### Table of band gap and minimum optical phonon frequency for crystals of three elements

The table lists 17 crystals of three elements together with their band gap and minimum optical phonon frequency. All values were calculated with r2SCAN in VASP 6.6.1.

| crystal | structure | band gap (eV) | min. optical phonon at Γ (cm⁻¹) |
|---|---|---|---|
| Sc3SnB | Pm-3m | 0.0 | 125 |
| In3Sb2As | I-4m2 | 0.0 | 40 |
| ScPdSn | half-Heusler | 0.0 | 150 |
| NbAlRu2 | Heusler | 0.0 | 207 |
| VPb2O4 | I4/mmm | 0.0 | -62 |
| Ga2PN | P4/mmm | 0.0 | -246 |
| NbSiAs | P4/nmm | 0.0 | 101 |
| TaCdSe2 | P-6m2 | 0.0 | 21 |
| Sn2TeSe | P4/mmm | 0.0 | -78 |
| SrCd3O4 | Pm-3m | 0.2 | 98 |
| Sr3Si2Sb4 | C2/c | 0.8 | 38 |
| InTlTe2 | I4/mcm | 0.9 | 15 |
| CaCd2P2 | P-3m1 | 1.3 | 77 |
| La2Se2S | P-6m2 | 1.5 | -46 |
| ScAl5N6 | P-4m2 | 3.1 | 128 |
| CaHfO3 | cubic perovskite | 4.3 | -154 |
| Rb2SiF6 | Fm-3m | 8.3 | 85 |

We look for a trend between the minimum optical phonon frequency and the band gap. This table shows none. Look at the signs of the phonon frequencies in the table. A negative value marks an imaginary frequency. Such a frequency tells us that this form of the structure is not stable.